### Table of minimum direct gap and effective electron mass for crystals of three elements

Calculations with HSE06 in VASP gave the minimum direct gap and effective electron mass of 14 crystals of three elements, which are listed in the table. The crystal structures had been relaxed with r2SCAN before these calculations.

```
crystal	structure	minimum direct gap (eV)	electron mass (mₑ)
V2ZnO6	C2/m	3.6	1.57
LiBS2	I-42d	3.4	0.40
Rb2PtCl6	Fm-3m	3.3	0.71
V2MoO8	Cmm2	2.6	0.94
Al2CS	I-42d	2.5	0.31
B5SbAs4	R3m	2.5	0.29
Al2CO	P-4m2	2.3	0.28
HfNiGe	half-Heusler	1.7	0.47
Al2TeC	I-42d	1.4	0.28
Mg3Hg2Te5	I-4m2	1.4	0.13
PtSbAs	P2_13	0.8	0.10
BSi2As	I-42d	0.7	0.28
Ca3SiO	Imma	0.6	0.11
AgSbSe	Pnma	0.6	0.07
```

- The largest effective electron mass in the table belonged to V2ZnO6 (1.57 mₑ), the smallest to AgSbSe (0.07 mₑ).
- Where the effective electron mass was larger, the minimum direct gap was mostly larger too.
- Not every pair followed it. HfNiGe had a larger effective electron mass than B5SbAs4 (0.47 mₑ against 0.29 mₑ), but a minimum direct gap of 1.7 eV, which was smaller than the 2.5 eV of B5SbAs4.
- The 4 crystals that contain oxygen averaged 0.72 mₑ in effective electron mass, while all other crystals averaged 0.30 mₑ.